### The band gap, maximum zone-centre phonon frequency without LO shift, volume per atom and density of crystals of two elements

The unnamed code was used to compute the band gap, maximum zone-centre phonon frequency without LO shift, volume per atom and density of 16 crystals of two elements with r2SCAN+D4. The table collects the results.

```
crystal             band gap (eV)  max. phonon at Γ, no LO shift (cm⁻¹)  volume per atom (Å³)  density (g/cm³)
Bi5Sb3 (R3m)                  0.0                                   135                  34.2             8.56
CaI2 (Pnnm)                   3.9                                   194                  40.9             3.97
SrO (rock salt)               3.8                                   217                  17.1             5.04
InAg3 (Cu3Au type)            0.0                                   153                  18.1            10.06
Si3N4 (P6_3/m)                5.0                                  1076                  10.3             3.22
CdS (zinc blende)             1.6                                   233                  25.1             4.78
AcI3 (P6_3/m)                 3.3                                   114                  42.0             6.01
CaF2 (fluorite)               8.1                                   331                  13.3             3.24
CaBr2 (Pnnm)                  5.1                                   214                  32.4             3.41
SiS2 (Ibam)                   3.2                                   626                  24.6             2.07
Sb2O3 (P-3m1)                 0.6                                   466                  14.0             6.92
ZnS (zinc blende)             2.8                                   279                  19.4             4.18
Si3N4 (Fd-3m)                 4.1                                   990                   8.2             4.06
In2Te5 (I4/m)                 1.3                                   194                  34.9             5.89
MgSe (P6_3mc)                 3.4                                   341                  26.0             3.29
InSe (P6_3/mmc)               0.9                                   227                  29.9             5.37
```

Crystals with a larger volume per atom mostly have a lower maximum zone-centre phonon frequency without LO shift. The rule is not strict, though. The tendency does not hold for MgSe and SrO. With 26.0 Å³ against 17.1 Å³, MgSe has the larger volume per atom, but with 341 cm⁻¹ against 217 cm⁻¹, its maximum zone-centre phonon frequency without LO shift is higher. The maximum zone-centre phonon frequency without LO shift ranges from 114 cm⁻¹ for AcI3 up to 1076 cm⁻¹ for Si3N4 (P6_3/m).